For 11 crystals of space group Im-3m, the table gives the mean nearest-neighbour distance and density. The values come from calculations with LDA, carried out in GPAW. The mean atomic mass in the table comes from the chemical formula, not from the calculations.

```
crystal	mean atomic mass (u)	mean nearest-neighbour distance (Å)	density (g/cm³)
MoH6	15	1.009	3.72
Pt3Si7	78	2.456	8.39
Ta3Mo5	128	2.733	13.50
Al4Ni3Pt	60	2.510	8.17
Sc4Co7Ge6	60	2.460	7.58
Al4Co3Os	59	2.474	8.46
NbAu7	184	2.802	18.03
Sc3Al4Ni	38	2.788	3.75
Nb7Au	106	2.799	10.42
Mn4Hg3Pd	116	2.712	12.54
Mn4Zn3Pd	65	2.543	8.56
```

Of all crystals in the table, NbAu7 has the largest mean nearest-neighbour distance, at 2.802 Å. The smallest mean nearest-neighbour distance belongs to MoH6, at 1.009 Å. The mean nearest-neighbour distance broadly follows the density. Al4Co3Os and Sc3Al4Ni form an exception. The density of Al4Co3Os (8.46 g/cm³) is higher than that of Sc3Al4Ni (3.75 g/cm³). Even so, the mean nearest-neighbour distance of Al4Co3Os (2.474 Å) is smaller than that of Sc3Al4Ni (2.788 Å). Similar densities need not mean similar mean nearest-neighbour distances. For MoH6 and Sc3Al4Ni the density is 3.72 g/cm³ and 3.75 g/cm³, while the mean nearest-neighbour distance is 1.009 Å and 2.788 Å.

With LDA, volumes tend to come out slightly too small. Densities accordingly come out slightly too high.